## Computed mean nearest-neighbour distance and Debye temperature for crystals of four elements

For 13 crystals of four elements, the table gives the mean nearest-neighbour distance and Debye temperature obtained from PET-OMAD-S+D3(BJ) calculations in UPET 0.3.1.

```
crystal	structure	mean nearest-neighbour distance (Å)	elastic Debye temperature (K)
Mg5ZnAl4N8	P1	1.9478	718.8
Al2Ga4P3N3	C222	2.0332	520.4
Sc2AlIn2N5	R3m	2.1892	644.6
Zn2BeSeS2	I-4m2	2.2288	369.7
YScInN3	Imm2	2.2667	584.4
Ga6SbAsP4	Cm	2.3575	354.4
AlGaInP3	Cm	2.3658	366.4
Al8Sb6AsP	Amm2	2.5142	298.3
ZrHf3Pb4S12	Pm	2.5523	232.4
Mg3Bi2S2Cl8	C2/m	2.5795	220.9
Zr3HfSi4Se4	I4mm	2.6372	439.2
Zn2CdHg2Te5	Imm2	2.6943	158.0
ScSbTe2Se	P2_1/m	2.7460	217.8
```

Among these crystals, ScSbTe2Se has the largest mean nearest-neighbour distance, at 2.7460 Å, while Mg5ZnAl4N8 has the smallest, at 1.9478 Å. In general, a larger mean nearest-neighbour distance goes with a lower Debye temperature in this table. The tendency does not hold for Zr3HfSi4Se4 and Ga6SbAsP4. Of the two, Zr3HfSi4Se4 has the larger mean nearest-neighbour distance (2.6372 Å against 2.3575 Å), while its Debye temperature is higher: 439.2 K against 354.4 K.